Calculated product of resistivity and mean free path and c-axis Drude plasma energy of crystals with the hcp structure

Listed here are 13 crystals with the hcp structure with their product of resistivity and mean free path and c-axis Drude plasma energy, all calculated with LDA using FLEUR. All crystal structures were relaxed beforehand with PBEsol.

| crystal | resistivity × mean free path (×10⁻¹⁶ Ω m²) | c-axis Drude plasma energy (eV) |
|---|---|---|
| Ti | 11.336 | 4.023 |
| Hf | 13.530 | 4.400 |
| Zr | 12.101 | 4.529 |
| Be | 19.652 | 4.709 |
| Sc | 8.615 | 5.120 |
| Lu | 9.329 | 5.524 |
| Mg | 9.320 | 8.296 |
| Cd | 12.108 | 8.405 |
| Re | 5.688 | 8.980 |
| Os | 5.467 | 9.523 |
| Ru | 4.585 | 9.581 |
| Zn | 9.544 | 9.991 |
| In | 7.497 | 10.583 |

On the whole, a larger product of resistivity and mean free path goes with a lower c-axis Drude plasma energy. Be is an exception: its product of resistivity and mean free path is larger than that of Ti (19.652 ×10⁻¹⁶ Ω m² against 11.336 ×10⁻¹⁶ Ω m²), yet its c-axis Drude plasma energy is higher (4.709 eV against 4.023 eV).